**Calculated minimum direct gaps for crystals of three elements**

The table lists the minimum direct gaps of 6 crystals of three elements, calculated with r2SCAN in GPAW 26.7.0. The mean atomic mass follows from the formula alone and does not depend on the calculations.

| crystal | structure | minimum direct gap (eV) | mean atomic mass (u) |
|---|---|---|---|
| Y2HfO5 | Cmcm | 4.91 | 54.54 |
| KCaI3 | P4/mbm | 4.31 | 91.98 |
| Cs3PtF5 | P4/mbm | 3.28 | 76.53 |
| YVO4 | I4_1/a | 3.13 | 33.97 |
| Hf3GeO8 | Cmmm | 1.88 | 61.34 |
| Cd8SeS7 | P2/m | 0.46 | 75.17 |

The minimum direct gap is largest for Y2HfO5 (4.91 eV) and smallest for Cd8SeS7 (0.46 eV). The mean atomic mass and the minimum direct gap show no clear relation in this set. Cs3PtF5 and Cd8SeS7 are close in mean atomic mass (76.53 u versus 75.17 u) but differ clearly in minimum direct gap (3.28 eV versus 0.46 eV).